Consider the following 6 crystals of space group P-4m2 that contain bismuth. Their elastic constant C44 and lattice parameter a were calculated using MACE 0.3.16 at the MACE-MPA-0 level, and the results are given in the table.

| crystal | C44 (GPa) | a (Å) |
|---|---|---|
| Zr2AlBiTe2 | 55.32 | 4.010 |
| Zr2GaBiTe2 | 53.92 | 4.025 |
| Zr2InBiTe2 | 40.97 | 4.153 |
| Al2BiAs | 27.36 | 4.240 |
| Al4Bi2SbAs | 26.11 | 4.356 |
| AlInBi2 | 15.51 | 4.659 |

The largest lattice parameter a in the table belongs to AlInBi2, at 4.659 Å, and the smallest to Zr2AlBiTe2, at 4.010 Å. Put in ascending order of elastic constant C44, the crystals turn out to be in descending order of lattice parameter a, and this holds for every one of them. Down one group of the periodic table the lattice parameter a rises at every step: Zr2AlBiTe2 4.010 Å, Zr2GaBiTe2 4.025 Å, Zr2InBiTe2 4.153 Å.